# Defect formation energy, maximum shift of a host atom and outward shift of the neighbours across nitrogen vacancies

We calculate the defect formation energy, maximum shift of a host atom and outward shift of the neighbours of 12 nitrogen vacancies with PET-OMat-S, running UPET, and collect the results in this table.

| crystal | crystal structure | defect | defect formation energy (eV) | max. shift of a host atom (Å) | mean outward shift of neighbours (Å) |
|---|---|---|---|---|---|
| Al3B5N8 | Cm | N vacancy (site 7 of 8), cell of 31 atoms | 5.326 | 0.16 | 0.095 |
| Y2ScAlN4 | R-3m | N vacancy (next to 3 Sc and 3 Y), cell of 31 atoms | 3.728 | 0.07 | 0.058 |
| Hf5CN4 | R-3m | N vacancy (site 1 of 2), cell of 29 atoms | 3.390 | 0.07 | 0.057 |
| GaInN2 | R3m | N vacancy (next to 3 Ga and 1 In), cell of 27 atoms | 1.822 | 0.31 | 0.054 |
| Hf4CN3 | I4/mmm | N vacancy (site 1 of 2), cell of 31 atoms | 3.551 | 0.06 | 0.052 |
| AlGaIn2N4 | P3m1 | N vacancy (next to 3 Al and 1 Ga), cell of 31 atoms | 3.560 | 0.21 | 0.045 |
| ScAlN2 | P4/mmm | N vacancy (next to 2 Al and 4 Sc), cell of 31 atoms | 3.517 | 0.08 | 0.035 |
| TaNbN | P3m1 | N vacancy, cell of 26 atoms | 2.513 | 0.04 | 0.027 |
| HfNbCrN3 | P3m1 | N vacancy (next to 3 Cr), cell of 23 atoms | 1.151 | 0.13 | 0.020 |
| ZrNbN2 | P-6m2 | N vacancy, cell of 35 atoms | 2.619 | 0.05 | 0.016 |
| TaNbN2 | P-3m1 | N vacancy (next to 6 Nb), +1.2% biaxial strain in the (0001) plane, cell of 31 atoms | 1.946 | 0.03 | −0.020 |
| TaW2N3 | R32 | N vacancy, cell of 23 atoms | 1.589 | 0.07 | −0.029 |

Crystals with a higher defect formation energy mostly have a larger outward shift of the neighbours as well. The tendency does not hold for the N vacancy in AlGaIn2N4 and the N vacancy in Hf5CN4. Although the N vacancy in AlGaIn2N4 has a higher defect formation energy (3.560 eV, against 3.390 eV for the N vacancy in Hf5CN4), its outward shift of the neighbours of 0.045 Å is smaller than the 0.057 Å of the N vacancy in Hf5CN4.

The N vacancy in ScAlN2 also breaks the tendency: its defect formation energy of 3.517 eV is higher than the 1.822 eV of the N vacancy in GaInN2, yet its outward shift of the neighbours of 0.035 Å is smaller than the 0.054 Å of the N vacancy in GaInN2. The N vacancy in Al3B5N8 has the largest outward shift of the neighbours in the table, at 0.095 Å, and the N vacancy in TaW2N3 has the smallest, at −0.029 Å. Averaged over the 3 crystals that contain tantalum, the outward shift of the neighbours comes to −0.007 Å. The other crystals give a mean of 0.048 Å. Neutral defects only: the energies count atoms as exchanged with the pure elements.